**Maximum shift of a host atom and defect formation energy for a set of point defects in crystals that contain scandium**

We calculate the maximum shift of a host atom and defect formation energy of 13 point defects in crystals that contain scandium. We use PBEsol and run the calculations in Quantum ESPRESSO. The table below shows the results.

| crystal | crystal structure | defect | max. shift of a host atom (Å) | defect formation energy (eV) |
|---|---|---|---|---|
| Sc2GaInO6 | R3 | O interstitial, cell of 41 atoms | 0.70 | 1.5 |
| YScAl4N6 | Cm | Al vacancy (site 2 of 2), cell of 35 atoms | 0.32 | 9.2 |
| ScInCu2O4 | P-3m1 | In vacancy, cell of 31 atoms | 0.30 | 6.0 |
| Sc2Al3GaN6 | Cm | Sc vacancy (site 1 of 2), cell of 35 atoms | 0.21 | 10.0 |
| CsScBr2Cl | Cmmm | Sc vacancy, +2.25% biaxial strain in the (110) plane, cell of 29 atoms | 0.20 | −0.8 |
| ScAlN2 | P3m1 | Sc-on-Al antisite, cell of 36 atoms | 0.17 | −1.1 |
| ScAuGe | P6_3mc | Sc-on-Ge antisite, cell of 36 atoms | 0.15 | 2.0 |
| YSc2AlN4 | C2/m | Y-on-Al antisite, cell of 32 atoms | 0.15 | −1.3 |
| YSc2N3 | P-3m1 | Y vacancy, cell of 23 atoms | 0.14 | 8.7 |
| ScTaO4 | Pc | Ta-on-Sc antisite, cell of 24 atoms | 0.13 | 3.8 |
| YSc5N6 | P-3m1 | N vacancy (site 2 of 3), cell of 35 atoms | 0.11 | 3.3 |
| ScPdSb | Imm2 | Sb vacancy, +0.75% biaxial strain in the (110) plane, cell of 23 atoms | 0.08 | 4.3 |
| Y2Sc3N5 | C2/m | Y-on-Sc antisite (site 1 of 2), cell of 30 atoms | 0.08 | 0.6 |

The defect formation energy neither rises nor falls in any clear way with the maximum shift of a host atom here.

All defects here are neutral, and we take their energies for atoms exchanged with the pure elements.